Computed values of band gap and formation energy for crystals of space group Cmcm that contain bismuth

The table below lists the band gap and formation energy of 9 crystals of space group Cmcm that contain bismuth. All values were calculated with PBE using VASP 6.6.1.

```
crystal    band gap (eV)  formation energy (eV/atom)
SrBiBrO2             3.2                      -1.984
Ca4BiSbO             0.9                      -1.576
SrCuBiO3             1.4                      -1.370
SrCuBiS3             1.5                      -0.897
SrCuBiSe3            1.1                      -0.850
Ba4BiAs              0.0                      -0.779
SrBi                 0.0                      -0.712
Cs2LiBi              0.5                      -0.426
K4Bi3                0.0                      -0.359
```

At one end of the range lies K4Bi3, with a formation energy of -0.359 eV/atom, and at the other end lies SrBiBrO2, with a formation energy of -1.984 eV/atom. As a rule, though not without exceptions, the crystals with the larger band gaps are those with the lower formation energies.

The tendency does not hold for SrCuBiS3 and Ca4BiSbO. Here SrCuBiS3 has the larger band gap (1.5 eV, against 0.9 eV for Ca4BiSbO), but its formation energy, -0.897 eV/atom, is higher than the -1.576 eV/atom found for Ca4BiSbO. A similar exception is presented by Cs2LiBi relative to Ba4BiAs. The band gap of Cs2LiBi is larger (0.5 eV against 0.0 eV), while its formation energy is higher, with -0.426 eV/atom compared with -0.779 eV/atom. The mean formation energy is -1.643 eV/atom among the 3 crystals that contain oxygen and -0.670 eV/atom among the remaining ones. In the series SrCuBiO3 -1.370 eV/atom, SrCuBiS3 -0.897 eV/atom, SrCuBiSe3 -0.850 eV/atom, in which a single element is replaced by the next one down its group, the formation energy rises at each step. It should be kept in mind that these calculations say nothing about whether all of the crystals can be made. Some of them exist only on paper.